Computed maximum shift of a host atom and defect formation energy for point defects in crystals that contain oxygen

The table below lists the maximum shift of a host atom and defect formation energy of 11 point defects in crystals that contain oxygen, all calculated with PBEsol in the unnamed plane-wave code.

```
crystal	crystal structure	defect	max. shift of a host atom (Å)	defect formation energy (eV)
SiGeO4	Cmmm	F interstitial, cell of 25 atoms	0.80	3.671
BaHfSO2	P4mm	Hf vacancy, cell of 29 atoms	0.37	14.192
CaCdSi2O6	C2/c	O vacancy (site 1 of 3), cell of 39 atoms	0.35	5.924
ZrHf2TaO8	Amm2	O vacancy (site 2 of 6), cell of 23 atoms	0.33	4.576
Ba2LaTaO6	R-3	O vacancy, cell of 39 atoms	0.31	6.438
ZnO	P4_2/mnm	Li interstitial, +3% biaxial strain in the (001) plane, cell of 33 atoms	0.29	-0.747
YNbO4	P2/c	Y interstitial, cell of 25 atoms	0.25	2.664
MgZnO2	C2/m	Zn vacancy, cell of 47 atoms	0.16	4.415
BaZrO3	cubic perovskite	Ba vacancy, cell of 39 atoms	0.13	8.701
Sr2ZrTiO6	I4/m	O vacancy (site 2 of 2), cell of 39 atoms	0.09	6.182
Ba2ScTaO6	P4/mmm	O vacancy (next to 1 Sc and 1 Ta), cell of 29 atoms	0.08	6.147
```

The F interstitial in SiGeO4 has the largest maximum shift of a host atom in the table, 0.80 Å, while the O vacancy in Ba2ScTaO6 has the smallest, 0.08 Å. This set of crystals reveals no clear connection between the maximum shift of a host atom and the defect formation energy.

The defect energies apply to neutral defects and count atoms as exchanged with the pure elements.